Calculated values of shear modulus and lattice parameter c for crystals of space group C2/m that contain tin

The following table reports calculated shear modulus and lattice parameter c for 8 crystals of space group C2/m that contain tin, obtained with r2SCAN in the unnamed code.

| crystal | shear modulus (GPa) | c (Å) |
|---|---|---|
| GeSn2Te4 | 16.4 | 7.386 |
| GeSn2Te2Se2 | 16.9 | 7.109 |
| GeSn2Se4 | 18.4 | 6.913 |
| ZnSnO3 | 50.8 | 6.079 |
| Si3Sn | 53.4 | 6.955 |
| FeRu5Sn6 | 62.8 | 5.408 |
| MnRu5Sn6 | 65.8 | 5.429 |
| GeSn3O8 | 107.1 | 4.694 |

The shear modulus ranges from 16.4 GPa for GeSn2Te4 to 107.1 GPa for GeSn3O8. In general, the lattice parameter c decreases as the shear modulus increases, so that a higher shear modulus mostly goes with a smaller lattice parameter c. For Si3Sn and GeSn2Se4 the trend is reversed: Si3Sn has the higher shear modulus of the two (53.4 GPa against 18.4 GPa), while its lattice parameter c is larger (6.955 Å against 6.913 Å).